**Crystals of three elements: density of states near the Fermi level and formation energy**

For 9 crystals of three elements, the density of states near the Fermi level and formation energy were calculated with PBE in SIESTA 5.4.2. The results are listed in the table below. The mean atomic mass is obtained from the formula alone and is not an outcome of the calculations.

```
crystal             DOS within 0.2 eV of the Fermi level (states/eV per atom)  formation energy (eV/atom)  mean atomic mass (u)
Al4CoNi3 (Pm)                                                            0.44                      -0.513                 42.87
ZrGeN2 (P4/mmm)                                                          0.39                      -0.694                 47.97
FeNi3Si2 (P-3m1)                                                         0.59                      -0.440                 48.02
ScNbSi2 (Pmc2_1)                                                         0.26                      -0.743                 48.51
NiBiO3 (P4mm)                                                            0.35                      -0.935                 63.13
CoCuGe2 (Pnnm)                                                           0.60                       0.022                 66.93
Al2Cu3Ru3 (R-3m)                                                         0.67                      -0.062                 68.48
CuPb2S3 (P-6)                                                            0.75                      -0.217                 95.69
La2Ru2I (P6_3/mmc)                                                       1.02                      -0.691                121.37
```

No crystal in the table exceeds the density of states near the Fermi level of La2Ru2I, which is 1.02 states/eV per atom, and none falls below that of ScNbSi2, which is 0.26 states/eV per atom. Sorted by density of states near the Fermi level, the crystals fall roughly into the same order by mean atomic mass. A higher density of states near the Fermi level usually comes with a higher mean atomic mass. The tendency does not hold for Al4CoNi3 and ScNbSi2. The density of states near the Fermi level of Al4CoNi3, 0.44 states/eV per atom, is higher than that of ScNbSi2, 0.26 states/eV per atom, but its mean atomic mass, 42.87 u, is lower than the 48.51 u of ScNbSi2.